The table lists the band gap and formation energy of 7 crystals of space group C2/c that contain calcium, calculated with PBE in VASP 6.6.1. The mean atomic mass is taken from the formula, so it is not an output of the calculations.

| crystal | mean atomic mass (u) | band gap (eV) | formation energy (eV/atom) |
|---|---|---|---|
| SrCa2 | 55.9 | 0.00 | 0.0142 |
| Sr2Ca | 71.8 | 0.00 | 0.0133 |
| CaAg2O2 | 57.6 | 1.34 | -1.2064 |
| CaCo2O4 | 31.7 | 0.00 | -1.5338 |
| CaGa4O7 | 35.9 | 2.52 | -2.0913 |
| CaNiSi2O6 | 25.1 | 1.62 | -2.4689 |
| CaAl4O7 | 21.7 | 4.00 | -3.0693 |

As a tendency, the band gap decreases as the formation energy increases, so crystals with a higher formation energy mostly show a smaller band gap. Compared with CaCo2O4, CaAg2O2 has a higher formation energy (-1.2064 eV/atom against -1.5338 eV/atom) but a larger band gap (1.34 eV against 0.00 eV), which runs against the trend.